Computed density of states near the Fermi level, surface energy and maximum atomic spin moment for films with (110) faces

Below are 6 films with (110) faces with their density of states near the Fermi level, surface energy and maximum atomic spin moment. We computed them with PBE, using GPAW with local orbitals.

```
crystal       crystal structure    film  DOS within 0.2 eV of the Fermi level (states/eV per atom)  surface energy (J/m²)  max. spin moment of an atom (μB)
FeCo(110)             CsCl type  10.0 Å                                                      0.715                   2.84                              2.81
Fe3Si(110)                Fm-3m   7.9 Å                                                      0.877                   2.54                              2.57
AlFe(110)             CsCl type   6.1 Å                                                      1.280                   2.15                              1.83
Al2CoRh(110)             P4/mmm   8.3 Å                                                      0.507                   2.04                              0.43
CoRu2Sn(110)            Heusler   4.4 Å                                                      1.570                   1.56                              1.69
MgTiCu2(110)             P4/mmm   4.4 Å                                                      0.820                   1.41                              0.00
```

The surface energy and the maximum atomic spin moment mostly go together: a higher surface energy usually means a larger maximum atomic spin moment. The trend fails for Al2CoRh(110) and CoRu2Sn(110). Al2CoRh(110) has the higher surface energy of the two, 2.04 J/m² against 1.56 J/m². Still, its maximum atomic spin moment is smaller, at 0.43 μB against 1.69 μB.